# Defect formation energy, outward shift of the neighbours and maximum shift of a host atom of point defects in crystals that contain nitrogen

Calculated values of defect formation energy, outward shift of the neighbours and maximum shift of a host atom are given for 7 point defects in crystals that contain nitrogen. The calculations used PET-OMat-S in UPET.

```
crystal    crystal structure                                                                defect  defect formation energy (eV)  mean outward shift of neighbours (Å)  max. shift of a host atom (Å)
Ta2NbN3                  P-6                                          Nb vacancy, cell of 35 atoms                           2.9                                  0.07                           0.09
BN                    Cmc2_1  B vacancy, −3% biaxial strain in the (10-10) plane, cell of 31 atoms                           5.7                                  0.10                           0.16
Ta2CN                   P3m1                    Ta vacancy (next to 3 C and 1 N), cell of 35 atoms                           3.0                                  0.13                           0.32
HfTi4N5                 C2/m                   N vacancy (next to 1 Hf and 5 Ti), cell of 29 atoms                           3.0                                  0.07                           0.09
Hf2CN                  P-3m1                                          Hf vacancy, cell of 35 atoms                           5.9                                  0.14                           0.16
TaCrMo2N4               P3m1                                   Ta-on-Cr antisite, cell of 32 atoms                          -0.7                                  0.04                           0.11
Mg2SiSnN4                I-4                                   Mg-on-Si antisite, cell of 40 atoms                           5.4                                  0.27                           0.27
```

The defect formation energy of the Hf vacancy in Hf2CN is the highest in the table, at 5.9 eV, and that of the Ta-on-Cr antisite in TaCrMo2N4 the lowest, at -0.7 eV. As a tendency, a larger outward shift of the neighbours goes with a higher defect formation energy. For the Ta vacancy in Ta2CN and the B vacancy in BN the order is different: the Ta vacancy in Ta2CN has the larger outward shift of the neighbours (0.13 Å versus 0.10 Å), while its defect formation energy (3.0 eV) is lower than that of the B vacancy in BN (5.7 eV). Of the entries, 3 contain tantalum. Their mean defect formation energy is 1.7 eV, compared with 5.0 eV for the others. Only neutral defects are considered, with atoms exchanged with the pure elements.